### Calculated maximum atomic spin moment, defect formation energy and maximum shift of a host atom of point defects in crystals that contain germanium

None of the numbers below were measured. The maximum atomic spin moment, defect formation energy and maximum shift of a host atom of these 7 point defects in crystals that contain germanium were calculated with PBEsol in VASP 6.6.1.

| crystal | crystal structure | defect | max. spin moment of an atom (μB) | defect formation energy (eV) | max. shift of a host atom (Å) |
|---|---|---|---|---|---|
| SiGeN2O | P2_1 | Si vacancy, cell of 29 atoms | 0.7 | 13.1 | 0.4 |
| SiGe5N8 | Pm | Ge vacancy (site 3 of 5), cell of 27 atoms | 0.7 | 9.4 | 0.2 |
| Si3Ge3N8 | P3 | Ge vacancy (site 1 of 2), cell of 27 atoms | 0.6 | 9.5 | 0.3 |
| Ga4GeO8 | C2/m | Ga vacancy (6-fold site), cell of 25 atoms | 0.5 | 10.0 | 0.3 |
| Si2GeN4 | Cc | Ge vacancy, cell of 27 atoms | 0.5 | 8.6 | 0.1 |
| Si5GeN8 | Pm | Si-on-N antisite (site 8 of 8), cell of 28 atoms | 0.2 | 8.4 | 0.5 |
| GeTe | R3m | Ge-on-Te antisite, cell of 32 atoms | 0.0 | 1.6 | 0.3 |

The Si vacancy in SiGeN2O has the highest defect formation energy in the table, at 13.1 eV, and the Ge-on-Te antisite in GeTe the lowest, at 1.6 eV. Look down the table and a trend appears: crystals whose defect formation energy is higher usually have a maximum atomic spin moment that is larger. Not every crystal fits. The Ga vacancy in Ga4GeO8 has a defect formation energy of 10.0 eV and the Ge vacancy in SiGe5N8 one of 9.4 eV, so the defect formation energy of the Ga vacancy in Ga4GeO8 is higher. Yet the maximum atomic spin moment of the Ga vacancy in Ga4GeO8 is smaller: 0.5 μB against 0.7 μB.